# Calculated maximum atomic spin moment and gap between filled and empty levels of point defects in crystals that contain selenium

The table below collects the maximum atomic spin moment and gap between filled and empty levels for 11 point defects in crystals that contain selenium. Every value comes from a PBEsol calculation carried out in VASP.

| crystal | crystal structure | defect | max. spin moment of an atom (μB) | gap between filled and empty levels (eV) |
|---|---|---|---|---|
| Mg3Zn3Se4S2 | P-4m2 | 16.7% Fe | 3.22 | 0.00 |
| GaSe | – | Fe-doped, sheet, cell of 36 atoms | 2.65 | 0.00 |
| Na2MgSe2 | Ibam | As-doped, cell of 30 atoms | 0.30 | 0.16 |
| Mg2CdSe2S | Cmc2_1 | 25% As | 0.29 | 0.11 |
| LiGaSe2 | Pna2_1 | I-doped, cell of 32 atoms | 0.21 | 0.00 |
| ZnSe | zinc blende | H interstitial, cell of 33 atoms | 0.21 | 0.00 |
| In2SeS | – | As-doped, sheet, cell of 32 atoms | 0.20 | 0.20 |
| MoSeS | – | P-doped, sheet, cell of 36 atoms | 0.18 | 0.21 |
| Ga6TeSe5 | – | Ga vacancy (next to 1 Ga, 2 Se and 1 Te), sheet, cell of 35 atoms | 0.17 | 0.10 |
| RbAuSe | Cmcm | Au-on-Se antisite, +1.6% biaxial strain in the (100) plane, cell of 24 atoms | 0.17 | 0.09 |
| Pb2TeSe | Cm | Pb-on-Se antisite (site 2 of 3), cell of 24 atoms | 0.01 | 0.00 |

There is no evident connection between the maximum atomic spin moment and the gap between filled and empty levels of the crystals listed here. Averaged over the 4 crystals that contain sulfur, the gap between filled and empty levels is 0.13 eV. For the remaining crystals the mean is 0.05 eV.